### Point defects in crystals that contain sodium: maximum gap near the Fermi level and maximum atomic spin moment

For 10 point defects in crystals that contain sodium I give here the maximum gap near the Fermi level and maximum atomic spin moment. The values come from my own calculations with r2SCAN+rVV10, run in the unnamed plane-wave code. The structures used here had been relaxed beforehand with r2SCAN, not with the method of the calculations themselves.

| crystal | crystal structure | defect | max. gap near the Fermi level (eV) | max. spin moment of an atom (μB) |
|---|---|---|---|---|
| Na2Cu2TeO6 | C2/m | Na vacancy, cell of 32 atoms | 0.88 | 0.68 |
| NaCrS2 | R-3m | P-doped, cell of 28 atoms | 0.93 | 2.81 |
| Na2NiO2 | Immm | Ni vacancy, cell of 34 atoms | 1.17 | 0.47 |
| Na3SbSeS3 | R3m | Mo-doped, cell of 32 atoms | 1.39 | 0.59 |
| Na2H6SeSO10 | P1 | Pb-doped, cell of 40 atoms | 2.19 | 0.24 |
| Na2Be2O3 | P2_1/c | Hg-doped, cell of 28 atoms | 2.52 | 0.16 |
| Na2CrO4 | Cmcm | Li interstitial, cell of 29 atoms | 2.68 | 0.62 |
| Na2SO4 | Fddd | N-doped, cell of 28 atoms | 3.43 | 0.46 |
| Na7Al3O8 | P-1 | Na vacancy (site 7 of 7), cell of 35 atoms | 3.55 | 0.17 |
| ThNa2F6 | P-62m | Na vacancy, cell of 26 atoms | 7.33 | 0.10 |

The maximum gap near the Fermi level ranges from 0.88 eV for the Na vacancy in Na2Cu2TeO6 to 7.33 eV for the Na vacancy in ThNa2F6. Where one crystal has a larger maximum gap near the Fermi level than another, its maximum atomic spin moment is usually smaller. Compare the Li interstitial in Na2CrO4 and the Ni vacancy in Na2NiO2. Although the maximum gap near the Fermi level of the Li interstitial in Na2CrO4 (2.68 eV) is larger than that of the Ni vacancy in Na2NiO2 (1.17 eV), the maximum atomic spin moment of the Li interstitial in Na2CrO4 (0.62 μB) is larger than that of the Ni vacancy in Na2NiO2 (0.47 μB).